For 18 crystals that contain phosphorus, the longitudinal speed of sound, bulk modulus and Poisson's ratio were computed with PET-OMat-S. The program used was UPET. The table summarises the results.

```
crystal              longitudinal speed of sound (km/s)  bulk modulus (GPa)  Poisson's ratio
ThP2 (Pnma)                                         4.9               98.08            0.238
Ta3Nb5P8 (P3m1)                                     6.6              189.80            0.240
Al2B2P3N (Fmm2)                                     9.4              133.59            0.244
Hf5P4C (I4/m)                                       5.0              141.84            0.252
Ta2NbCrP4 (Pmm2)                                    6.1              184.74            0.260
Al3Ga2In3As6P2 (Pm)                                 4.9               60.54            0.261
Al6Sb5P (Pm)                                        4.8               52.16            0.262
Nb2AsP (Cm)                                         6.5              172.01            0.263
Al2InP3 (Cmc2_1)                                    6.3               74.00            0.266
HfP (rock salt)                                     5.0              139.14            0.274
HgP2 (P4_32_12)                                     3.9               53.76            0.277
CeFeCoP2 (I-4m2)                                    5.1              111.43            0.286
TiAlIn4As5P (Cm)                                    4.2               53.83            0.318
CoNiP2 (Pmma)                                       6.7              176.08            0.321
AlIn2As2P5 (R3m)                                    4.6               54.81            0.336
Co5NiP3 (Amm2)                                      6.3              208.28            0.341
AgPSe (Pnma)                                        3.5               45.41            0.370
ScAlP2 (P3m1)                                       6.1               67.11            0.396
```

There is a general tendency for the longitudinal speed of sound to be higher where the bulk modulus is higher. Not every crystal fits this picture. For Hf5P4C the bulk modulus is 141.84 GPa, which is higher than the 74.00 GPa of Al2InP3, but for Al2InP3 the longitudinal speed of sound is 6.3 km/s, and that of Hf5P4C, 5.0 km/s, is lower. One more exception can be observed. Here Ta2NbCrP4 shows a higher bulk modulus than Al2B2P3N, with 184.74 GPa against 133.59 GPa, while the longitudinal speed of sound of Ta2NbCrP4 (6.1 km/s) is lower than that of Al2B2P3N (9.4 km/s). Of the crystals in the table, Al2B2P3N has the highest longitudinal speed of sound, 9.4 km/s, and AgPSe has the lowest, 3.5 km/s.